Calculated transverse speed of sound and longitudinal speed of sound for a set of crystals that contain cadmium

Here are the calculated transverse speed of sound and longitudinal speed of sound for 13 crystals that contain cadmium, obtained with PET-OMat-S in UPET.

```
crystal      structure  transverse speed of sound (km/s)  longitudinal speed of sound (km/s)
Li2CdCo6Si3       Cmmm                             3.391                                5.83
Mg3CdGe2         Pn-3m                             2.494                                4.38
CaCdPCl           Pmm2                             2.444                                4.30
CdZnS2           P-4m2                             2.379                                4.62
CdCo3O4           P3m1                             2.064                                5.14
MgZnCd2Se4        Imm2                             1.947                                3.85
Cd6SeS5             Cm                             1.893                                3.96
Zn2CdCuO4         Amm2                             1.859                                4.78
Lu2YCd3          P-3m1                             1.849                                3.37
MgZnCd2Te4        Aem2                             1.701                                3.32
ZnCd2Te3         I-4m2                             1.679                                3.23
CdHgSeS           Ima2                             1.583                                3.29
CdHgSeS           Pmm2                             1.582                                3.29
```

In most cases, the crystal with the higher longitudinal speed of sound also has the higher transverse speed of sound. An exception is CdCo3O4: its longitudinal speed of sound is higher than that of Mg3CdGe2 (5.14 km/s against 4.38 km/s), yet its transverse speed of sound is lower (2.064 km/s against 2.494 km/s).

Zn2CdCuO4 is another exception. Its longitudinal speed of sound is higher than that of CaCdPCl (4.78 km/s against 4.30 km/s), yet its transverse speed of sound is lower (1.859 km/s against 2.444 km/s). The 4 crystals that contain selenium have a mean transverse speed of sound of 1.751 km/s. For the others the mean is 2.207 km/s. Of the crystals in the table, Li2CdCo6Si3 has the highest transverse speed of sound, 3.391 km/s, and CdHgSeS (Pmm2) the lowest transverse speed of sound, 1.582 km/s.